**Crystals of space group Cmmm that contain fluorine: lattice parameter b, density, lattice parameter c and Debye temperature**

Here we look at 7 crystals of space group Cmmm that contain fluorine. Their lattice parameter b, density, lattice parameter c and Debye temperature were calculated with PET-OMat-S, using UPET, and are given in the table.

| crystal | b (Å) | density (g/cm³) | c (Å) | elastic Debye temperature (K) |
|---|---|---|---|---|
| LiFeF4 | 6.87 | 3.37 | 3.085 | 362.32 |
| MgNiF4 | 6.67 | 3.85 | 3.104 | 483.60 |
| MgCoF4 | 6.71 | 3.75 | 3.138 | 458.52 |
| NaCoF4 | 7.22 | 3.32 | 3.148 | 382.08 |
| CoNiF4 | 6.70 | 4.54 | 3.149 | 436.90 |
| MgCdF4 | 7.09 | 4.29 | 3.288 | 370.20 |
| CdCoF4 | 7.10 | 4.88 | 3.352 | 327.09 |

- Looking at the Debye temperature, the two ends are MgNiF4 (483.60 K) and CdCoF4 (327.09 K).
- In general, the Debye temperature goes down as the lattice parameter b goes up, although not in every case.
- This does not hold for NaCoF4 and LiFeF4, though: the lattice parameter b of NaCoF4 is larger (7.22 Å compared with 6.87 Å), yet its Debye temperature is higher than that of LiFeF4 (382.08 K compared with 362.32 K).
- For the 3 crystals in the table that contain magnesium, the mean Debye temperature comes to 437.44 K. For all the others it is 377.10 K.